# Computed elastic constant C33, bulk modulus and elastic constant C13 of selected crystals of two elements

Calculated values of elastic constant C33, bulk modulus and elastic constant C13 for 9 crystals of two elements follow. Method: SevenNet-0. Program: SevenNet 0.13.0. Unlike the other columns, the mean atomic mass follows directly from the formula.

| crystal | structure | C33 (GPa) | mean atomic mass (u) | bulk modulus (GPa) | C13 (GPa) |
|---|---|---|---|---|---|
| HfO2 | rutile | 408.3 | 70.16 | 195 | 137.5 |
| NbW3 | P4/mmm | 335.2 | 161.11 | 290 | 254.6 |
| CuIr | P-3m1 | 249.7 | 127.88 | 223 | 145.4 |
| WO3 | P4/nmm | 248.5 | 57.96 | 191 | 104.7 |
| NiTe | NiAs type | 163.9 | 93.15 | 111 | 83.5 |
| BeSe | wurtzite | 135.3 | 43.99 | 68 | 35.9 |
| ZnS | wurtzite | 120.0 | 48.72 | 70 | 42.9 |
| Mg3As2 | P-3m1 | 80.5 | 44.55 | 52 | 31.4 |
| Sn6O | P-31m | 79.0 | 104.04 | 67 | 60.7 |

Of all entries, NbW3 shows the highest bulk modulus (290 GPa) and Mg3As2 the lowest bulk modulus (52 GPa). In most cases, the elastic constant C13 is higher where the bulk modulus is higher. One case against the trend: for BeSe the bulk modulus is 68 GPa and the elastic constant C13 is 35.9 GPa, for Sn6O the bulk modulus is 67 GPa and the elastic constant C13 is 60.7 GPa. The higher bulk modulus here comes with the lower elastic constant C13.